## Debye temperature and elastic constant C13 for a set of crystals that contain germanium

We calculated the Debye temperature and elastic constant C13 for 13 crystals that contain germanium using MACE-MPA-0 in MACE, and the results are gathered in the table.

```
crystal                elastic Debye temperature (K)  C13 (GPa)
GeO2 (rutile)                                 721.46        146
ZrHfGe2O8 (I-4)                               542.53        135
ZrCo6Si3Ge3 (P-6m2)                           519.24        106
BaGe2PbO6 (P4/mmm)                            479.39        125
HfGe2SnO6 (P4/m)                              454.85         98
Cd2SiGeO6 (R3)                                441.98         73
In2CuGeO6 (P-6m2)                             352.32        124
Si2Ge2SnC (P3m1)                              335.52         49
Co4PtRu2Si2Ge2 (P3m1)                         316.62        135
GeS (R3m)                                     267.13         38
GeSn2C (P-4m2)                                250.63         68
CuGeSbSe (R3m)                                213.81         28
Ge2SnPb (P-4m2)                               161.92         30
```

The elastic constant C13 spans a range from 28 GPa for CuGeSbSe up to 146 GPa for GeO2, which mark the lowest and highest values in the set. The elastic constant C13 mostly follows the Debye temperature. Crystals whose Debye temperature is higher generally show a higher elastic constant C13. The trend does not hold for HfGe2SnO6 compared with Co4PtRu2Si2Ge2. Although HfGe2SnO6 has the higher Debye temperature, 454.85 K against 316.62 K, its elastic constant C13 of 98 GPa is lower than the 135 GPa of Co4PtRu2Si2Ge2. If you separate out the 6 crystals that contain oxygen, their mean elastic constant C13 comes to 117 GPa. The remaining crystals have a mean of 65 GPa.